Point defects in crystals that contain rhodium: defect formation energy and density of states near the Fermi level

This table brings together 13 point defects in crystals that contain rhodium and their defect formation energy and density of states near the Fermi level. The numbers come from PBEsol calculations run in Quantum ESPRESSO 7.5.

| crystal | crystal structure | defect | defect formation energy (eV) | DOS within 0.4 eV of the Fermi level (states/eV per atom) |
|---|---|---|---|---|
| Rh2As | antifluorite | Rh interstitial, cell of 25 atoms | 2.7 | 0.40 |
| YRh2 | cubic Laves | Rh vacancy, cell of 23 atoms | 2.5 | 0.74 |
| RhB | NiAs type | Rh vacancy, cell of 31 atoms | 2.3 | 0.18 |
| Al4RhRu3 | Im-3m | Ru vacancy, cell of 31 atoms | 1.7 | 0.62 |
| TiAl8Cu2Rh | P422 | Cu vacancy (site 1 of 2), cell of 23 atoms | 1.6 | 0.50 |
| CuRh2S4 | spinel | Cu vacancy, cell of 27 atoms | 1.6 | 0.56 |
| LiAl2Rh | I4/mmm | Al-on-Li antisite, +2% biaxial strain in the (001) plane, cell of 32 atoms | 0.8 | 0.35 |
| CuRh2N2Cl2 | R3m | Cu-on-Rh antisite (site 2 of 2), cell of 28 atoms | 0.7 | 0.50 |
| Cd2Rh | P4/mmm | Cd-on-Rh antisite, −0.8% biaxial strain in the (001) plane, cell of 24 atoms | 0.3 | 0.36 |
| Rh | fcc | H interstitial, cell of 28 atoms | 0.1 | 1.30 |
| Al2CuRh | Pmm2 | Rh-on-Al antisite (next to 6 Cu and 2 Rh), cell of 24 atoms | 0.1 | 0.36 |
| PtRh | R-3m | Rh-on-Pt antisite, cell of 32 atoms | −0.1 | 1.54 |
| Al2RhRu | P4/mmm | Rh-on-Ru antisite, cell of 32 atoms | −1.1 | 0.36 |

In this table, the density of states near the Fermi level and the defect formation energy show no clear relation to each other. No crystal here goes above the defect formation energy of the Rh interstitial in Rh2As, which is 2.7 eV, or below that of the Rh-on-Ru antisite in Al2RhRu, which is −1.1 eV.